# A table of mean nearest-neighbour distance, Debye temperature, shear modulus and Poisson's ratio for crystals of space group P4/mmm

The table below lists mean nearest-neighbour distance, Debye temperature, shear modulus and Poisson's ratio for 8 crystals of space group P4/mmm. All values were calculated with PET-OMat-S in UPET.

```
crystal,mean nearest-neighbour distance (Å),elastic Debye temperature (K),shear modulus (GPa),Poisson's ratio
Ba2TaFeO6,2.169,487.51,92,0.235
CoNi6Pd,2.481,449.24,87,0.305
FeCu,2.481,397.67,62,0.318
TiTaCo2,2.558,337.45,61,0.354
Nb2CuRu,2.740,328.91,56,0.365
CuPd2Sn,2.795,279.07,45,0.348
InPtSn,2.801,171.34,22,0.386
LaSn2Pb,3.434,170.17,21,0.321
```

The mean nearest-neighbour distance ranges from 2.169 Å for Ba2TaFeO6 to 3.434 Å for LaSn2Pb. Crystals with a higher shear modulus tend to have a smaller mean nearest-neighbour distance.